Zinc-doped crystals: density of states near the Fermi level, maximum atomic spin moment and change in volume per atom

This table contains 7 zinc-doped crystals. Their density of states near the Fermi level, maximum atomic spin moment and change in volume per atom were not taken from experiment but calculated with r2SCAN in the unnamed plane-wave code.

```
crystal   crystal structure                      defect  DOS within 0.4 eV of the Fermi level (states/eV per atom)  max. spin moment of an atom (μB)  change in volume (%)
Mn3N2                I4/mmm  Zn-doped, cell of 40 atoms                                                        0.3                             3.604                 0.140
MnNi              CsCl type  Zn-doped, cell of 32 atoms                                                        0.5                             3.862                 0.850
MnPtSn         half-Heusler  Zn-doped, cell of 24 atoms                                                        0.5                             4.091                -0.072
MnFeNi6               Fm-3m  Zn-doped, cell of 32 atoms                                                        0.5                             3.526                 0.757
In4Co7Au               P2/m  Zn-doped, cell of 24 atoms                                                        0.6                             2.189                -0.127
GaFe3                 Fm-3m  Zn-doped, cell of 32 atoms                                                        0.7                             2.783                 0.077
FeIr4                  I4/m  Zn-doped, cell of 30 atoms                                                        0.8                             3.230                 0.246
```

The density of states near the Fermi level and the maximum atomic spin moment largely run in opposite directions: the larger the maximum atomic spin moment, the lower the density of states near the Fermi level in most cases. One deviation is found for Zn-doped MnPtSn and Zn-doped Mn3N2. The maximum atomic spin moment is 4.091 μB for Zn-doped MnPtSn and 3.604 μB for Zn-doped Mn3N2, while the density of states near the Fermi level is 0.5 states/eV per atom and 0.3 states/eV per atom, so the density of states near the Fermi level of Zn-doped MnPtSn is higher despite its larger maximum atomic spin moment. Averaged over the 4 crystals that contain manganese, the maximum atomic spin moment is 3.771 μB. For the other crystals the average is 2.734 μB. Of all entries, Zn-doped MnPtSn has the largest maximum atomic spin moment, at 4.091 μB, and Zn-doped In4Co7Au the smallest, at 2.189 μB.